### Computed ionisation energy, electron affinity and minimum direct gap across a set of films that contain aluminium

All values of ionisation energy, electron affinity and minimum direct gap in this table come from vdW-DF calculations performed with SIESTA on 9 films that contain aluminium. Before these calculations, the structures had been relaxed with PBE.

```
crystal            crystal structure                    film  ionisation energy (eV)  electron affinity (eV)  minimum direct gap (eV)
Al2O3(0001)                     R-3c                   8.7 Å                     6.8                     2.0                    4.842
AlGaO3(100)                     C2/m                  11.8 Å                     7.0                     3.9                    3.074
AlBN2(11-20)                    P3m1                   4.3 Å                     5.0                     3.1                    1.987
AlGa4As5(010)                     Cm                   4.1 Å                     5.3                     3.5                    1.942
Al6Ga4As5P5(100)                   –   8 Å, P at the surface                     5.4                     4.0                    1.433
Al3Ga2As5(100)                     –  8 Å, As at the surface                     5.3                     3.9                    1.353
Al2PN(11-20)                     R3m                   8.7 Å                     5.1                     4.1                    1.107
Al6Ga4Sb5As5(100)                  –  8 Å, Sb at the surface                     4.5                     3.8                    0.764
Al5As2N3(100)                  I-4m2                   3.5 Å                     3.7                     3.4                    0.379
```

Crystals with a higher ionisation energy tend to have a larger minimum direct gap as well. One deviation concerns Al3Ga2As5(100) and AlBN2(11-20), where the ionisation energy is higher for Al3Ga2As5(100) (5.3 eV, compared with 5.0 eV for AlBN2(11-20)) but the minimum direct gap of Al3Ga2As5(100) (1.353 eV) is smaller than that of AlBN2(11-20) (1.987 eV). A mean minimum direct gap of 1.174 eV is found for the 5 entries that contain arsenic, while the remaining entries give 2.752 eV.